**Calculated refractive index and maximum zone-centre phonon frequency without LO shift of crystals that contain oxygen**

This table contains 9 crystals that contain oxygen and their refractive index and maximum zone-centre phonon frequency without LO shift, each calculated with PBEsol in VASP 6.6.1.

| crystal | structure | long-wavelength refractive index | max. phonon at Γ, no LO shift (cm⁻¹) |
|---|---|---|---|
| Si2SnO6 | C222 | 1.601 | 1165.3 |
| ZrSiO4 | Pmmm | 2.173 | 922.4 |
| Li3VO4 | Pmn2_1 | 1.802 | 843.6 |
| ZrSiGe2O8 | Cmmm | 2.130 | 840.5 |
| ZrO2 | Pbcn | 2.275 | 756.6 |
| Hf3SnO8 | P-43m | 2.267 | 713.1 |
| Sc2AlGaO6 | R3 | 2.098 | 664.9 |
| ScGaO3 | R-3 | 2.135 | 652.9 |
| KNa2AgO2 | I4mm | 1.866 | 534.6 |

Sorting by the refractive index does not bring the maximum zone-centre phonon frequency without LO shift into any recognizable order. The highest refractive index in the table belongs to ZrO2, at 2.275. The lowest refractive index belongs to Si2SnO6, at 1.601. For the 3 crystals that contain zirconium, the mean refractive index is 2.193. For the remaining crystals it is 1.962.